### Calculated maximum atomic spin moment and density of states near the Fermi level of point defects in crystals that contain manganese

Here you will find 12 point defects in crystals that contain manganese, each with its maximum atomic spin moment and density of states near the Fermi level. None of these values are measured. They come from LDA calculations run in SIESTA 5.4.2. The structures used here are not relaxed with the same method. They were relaxed earlier with PBE.

```
crystal      crystal structure                                                                         defect  max. spin moment of an atom (μB)  DOS within 0.4 eV of the Fermi level (states/eV per atom)
MnFeNi2                 P4/mmm                                                                       12.5% Cu                              3.17                                                      1.061
Mn3P2                     C2/m                                    Mn vacancy (11-fold site), cell of 29 atoms                              2.41                                                      0.974
MnFe2Ni7Pd2                 Pm                                                                       7.14% Al                              3.36                                                      0.881
Mn2HgSn                   Pmmm                                                     Zn-doped, cell of 32 atoms                              3.53                                                      0.749
MnZn                 CsCl type                                                     Cd-doped, cell of 32 atoms                              3.42                                                      0.691
Mn2AlInGe2                P4mm                                                                         25% Si                              1.96                                                      0.631
Mn2ZnSe4                spinel                                            Mn-on-Zn antisite, cell of 28 atoms                              4.19                                                      0.552
MnGa4                    Im-3m                                              Ga interstitial, cell of 31 atoms                              1.41                                                      0.466
MnO                  rock salt                                                     Au-doped, cell of 32 atoms                              4.44                                                      0.444
VMnB4                     Pmmm                                                   Mn vacancy, cell of 23 atoms                              1.86                                                      0.429
MnB2                    P6/mmm                                                    B vacancy, cell of 23 atoms                              2.09                                                      0.387
SrMn2As2                 P-3m1  As-on-Mn antisite, −1.6% biaxial strain in the (0001) plane, cell of 30 atoms                              3.70                                                      0.387
```

Knowing the density of states near the Fermi level of a crystal in this table tells you little about its maximum atomic spin moment. Of the crystals listed, Au-doped MnO has the largest maximum atomic spin moment (4.44 μB) and the Ga interstitial in MnGa4 the smallest (1.41 μB).